# A table of ionisation energy and mean nearest-neighbour distance for films that contain oxygen

Here we have 8 films that contain oxygen, and for each one the table lists the ionisation energy and mean nearest-neighbour distance, all calculated with PBE+D3(BJ) in SIESTA 5.4.2.

```
crystal,crystal structure,film,ionisation energy (eV),mean nearest-neighbour distance (Å)
RbAlO2(010),Pna2_1,4.0 Å,4.05,1.9737
BaBiBrO2(100),I4mm,8.1 Å,4.81,2.4853
ZnCdO2(11-20),R3m,8.4 Å,5.50,2.0006
Li2SO4(100),P2_1/c,8.1 Å,7.24,1.6276
Ag2O(111),Pn-3m,11.1 Å,4.97,2.0794
KCaCO3F(11-20),P-6m2,10.2 Å,5.56,1.7839
Ba2LaSbO6(010),C2/m,9.1 Å,4.77,2.1938
CaO(001),rock salt,14.3 Å,3.64,2.3744
```

On the whole, mean nearest-neighbour distance and ionisation energy pull in opposite directions, in the sense that crystals whose mean nearest-neighbour distance is larger mostly have a lower ionisation energy. Take BaBiBrO2(100) and RbAlO2(010), though. The mean nearest-neighbour distance of BaBiBrO2(100) is larger, 2.4853 Å to 1.9737 Å, but its ionisation energy, at 4.81 eV, is higher than the 4.05 eV of RbAlO2(010). If we look down the ionisation energy column, Li2SO4(100) has the highest ionisation energy, 7.24 eV, while CaO(001) has the lowest ionisation energy, 3.64 eV.